This table holds formation energy, elastic constant C13, mean nearest-neighbour distance and density for 16 crystals of space group I-4m2, each obtained from PBE calculations run in VASP. As is usual for PBE, the volumes are likely slightly too large and the densities slightly too low.

```
crystal      formation energy (eV/atom)  C13 (GPa)  mean nearest-neighbour distance (Å)  density (g/cm³)
Si4GeC5                          -0.135      122.4                                 1.91              3.8
In3As2P                          -0.232       39.9                                 2.64              5.1
AlIn2SbP2                        -0.240       42.4                                 2.56              4.5
Al3Sb2As                         -0.240       39.5                                 2.61              4.0
Al3Sb2P                          -0.252       42.3                                 2.56              3.7
Ga3SbAs2                         -0.258       38.0                                 2.54              5.2
AlIn2As2P                        -0.309       43.8                                 2.54              4.6
Cd3Hg2Te4Se                      -0.360       30.9                                 2.82              6.3
Cd2HgSe2S                        -0.476       41.0                                 2.64              5.9
Al3As2N                          -0.485       66.5                                 2.23              3.7
Cd3Te2S                          -0.485       34.4                                 2.74              5.3
Zn3Se2S                          -0.730       48.7                                 2.43              4.8
HfPtRuSi2                        -0.778      132.7                                 2.48             11.3
Ti3NiPt2Ge3                      -0.790      121.0                                 2.53              8.8
Li2LuInO4                        -2.375       72.2                                 2.19              6.6
TiWO4                            -2.379       44.5                                 1.97              7.3
```

Where the mean nearest-neighbour distance is larger, the elastic constant C13 is usually lower. HfPtRuSi2 and TiWO4 go against this: HfPtRuSi2 has the larger mean nearest-neighbour distance (2.48 Å against 1.97 Å), yet its elastic constant C13 is higher, 132.7 GPa against 44.5 GPa.